Values of maximum gap near the Fermi level and maximum shift of a host atom for oxygen vacancies

In the following table, 9 oxygen vacancies are compared by their maximum gap near the Fermi level and maximum shift of a host atom, as calculated with PBE in the unnamed code.

| crystal | crystal structure | defect | max. gap near the Fermi level (eV) | max. shift of a host atom (Å) |
|---|---|---|---|---|
| HfTiPb2O6 | P4mm | O vacancy (next to 1 Hf), cell of 29 atoms | 1.22 | 0.552 |
| CaCrO4 | I4_1/amd | O vacancy, cell of 35 atoms | 1.11 | 0.323 |
| BaTi2PbO6 | Imm2 | O vacancy (site 3 of 3), cell of 29 atoms | 1.84 | 0.140 |
| Cs2O | R-3m | O vacancy, cell of 35 atoms | 0.38 | 0.304 |
| ScAl3O6 | R3 | O vacancy (site 2 of 2), cell of 39 atoms | 2.53 | 0.113 |
| SrTiO3 | cubic perovskite | O vacancy, cell of 39 atoms | 2.07 | 0.108 |
| Hf3GeO8 | C2 | O vacancy (site 4 of 4), cell of 23 atoms | 3.72 | 0.370 |
| Si2GeO6 | C2 | O vacancy (site 3 of 3), cell of 53 atoms | 4.21 | 0.553 |
| HfTiGe2O8 | Immm | O vacancy (next to 2 Ge and 1 Ti), cell of 35 atoms | 0.51 | 0.383 |

A trend linking the maximum shift of a host atom to the maximum gap near the Fermi level cannot be discerned among these values.